Below are the maximum zone-centre phonon frequency without LO shift and longitudinal speed of sound of 13 crystals of space group P-4m2. We calculated them with PET-OMAD-S, using UPET.

| crystal | max. phonon at Γ, no LO shift (cm⁻¹) | longitudinal speed of sound (km/s) |
|---|---|---|
| Si2GeC | 638.59 | 7.3 |
| GaBAs2 | 596.80 | 5.6 |
| GaBSb2 | 514.19 | 4.5 |
| Ga2AsN | 470.95 | 5.7 |
| Si7Ge8Sn | 396.00 | 5.5 |
| TaAl2W5 | 335.27 | 5.0 |
| NbAl2W5 | 335.12 | 5.2 |
| Zn2TeS | 265.72 | 4.4 |
| MgCd3Te4 | 260.27 | 3.2 |
| Cd2SeS | 248.45 | 3.8 |
| Ga2SbAs | 236.78 | 4.2 |
| CsKMgTe2 | 228.99 | 2.9 |
| Cd3HgTe4 | 154.12 | 3.0 |

- The maximum zone-centre phonon frequency without LO shift ranges from 154.12 cm⁻¹ for Cd3HgTe4 to 638.59 cm⁻¹ for Si2GeC.
- Here maximum zone-centre phonon frequency without LO shift and longitudinal speed of sound mostly rise together. A higher maximum zone-centre phonon frequency without LO shift usually comes with a higher longitudinal speed of sound.
- Compare GaBSb2 and Si7Ge8Sn. GaBSb2 has the higher maximum zone-centre phonon frequency without LO shift, 514.19 cm⁻¹ against 396.00 cm⁻¹. But its longitudinal speed of sound, 4.5 km/s, is lower than the 5.5 km/s of Si7Ge8Sn.
- The same happens with MgCd3Te4 and Ga2SbAs. Of the two, MgCd3Te4 has the higher maximum zone-centre phonon frequency without LO shift: 260.27 cm⁻¹ as against 236.78 cm⁻¹. But the longitudinal speed of sound of MgCd3Te4 is lower than that of Ga2SbAs, at 3.2 km/s as against 4.2 km/s.
- For the 4 crystals that contain tellurium, the maximum zone-centre phonon frequency without LO shift averages 227.28 cm⁻¹. For all the others it averages 419.13 cm⁻¹.